All 9 crystals that contain phosphorus in the table were run through SevenNet with SevenNet-0+D3(BJ) to obtain their formation energy and volume per atom.

```
crystal	structure	formation energy (eV/atom)	volume per atom (Å³)
BPO4	I-4	-2.365	10.586
BP	wurtzite	-0.462	11.440
BaNa2MgP2O8	P-3m1	-2.694	12.323
Ga3AsP2O12	C2	-1.967	13.269
Al2AsPO8	P222	-2.001	14.385
NaPF4	Cmcm	-2.329	15.303
Al5As4P	R3m	-0.462	22.223
AlGaIn2P4	R3m	-0.306	22.697
Al6Sb3As2P	P31m	-0.252	25.162
```

Set side by side, volume per atom and formation energy mostly move in the same direction, a larger volume per atom going with a higher formation energy. Compared with BP, NaPF4 has a larger volume per atom, 15.303 Å³ against 11.440 Å³, and nevertheless a lower formation energy, −2.329 eV/atom against −0.462 eV/atom. Calculations of this type leave open whether all these crystals can be made, and a number of them exist only on paper.